Table of elastic constant C11, Young's modulus and density for crystals that contain vanadium

Below are 20 crystals that contain vanadium with their elastic constant C11, Young's modulus and density. The values come from PET-OMat-S calculations in UPET.

| crystal | C11 (GPa) | Young's modulus (GPa) | density (g/cm³) |
|---|---|---|---|
| TiVPb2O6 (P4/mmm) | 219.92 | 151 | 8.174 |
| Sr2VSbO6 (Fm-3m) | 212.97 | 170 | 5.655 |
| Ta3VC2 (P3m1) | 419.60 | 273 | 12.927 |
| Ta3V8W (R3m) | 274.85 | 159 | 10.516 |
| VIrSi (P-62m) | 334.99 | 222 | 10.723 |
| ScVB2O6 (R-3) | 332.44 | 204 | 3.598 |
| NbVN2 (P6_3/mmc) | 585.59 | 551 | 7.228 |
| Li2V3MnO8 (R3m) | 208.14 | 92 | 3.829 |
| NbVO4 (P-42_1m) | 254.38 | 206 | 4.947 |
| V3MoC2 (P-3m1) | 408.13 | 252 | 6.645 |
| VWC2 (P3m1) | 258.35 | 96 | 8.787 |
| HfV2WN4 (P3m1) | 569.69 | 519 | 10.919 |
| TiVMnCu (P4mm) | 259.73 | 124 | 6.879 |
| V8Al2C3N3 (P3m1) | 398.30 | 355 | 5.375 |
| TiV3Al2C2 (P3m1) | 300.97 | 280 | 4.634 |
| Ta3V3N4 (P4mm) | 475.64 | 256 | 11.207 |
| VW3N4 (P3m1) | 336.33 | 158 | 11.742 |
| Ti3V2C2N3 (R3m) | 470.43 | 388 | 5.474 |
| VPO4 (I-4) | 35.87 | 22 | 2.245 |
| Nb2VMoSi8 (P4/mmm) | 252.32 | 292 | 5.496 |

The elastic constant C11 and the Young's modulus tend to rise together. VW3N4 and Nb2VMoSi8 go against this: VW3N4 has the higher elastic constant C11 (336.33 GPa against 252.32 GPa), yet its Young's modulus is lower (158 GPa against 292 GPa).

Crystals that contain nitrogen (6 of them) have an average elastic constant C11 of 472.66 GPa, and the others one of 269.48 GPa. NbVN2 has the highest elastic constant C11 in the table (585.59 GPa) and VPO4 the lowest (35.87 GPa).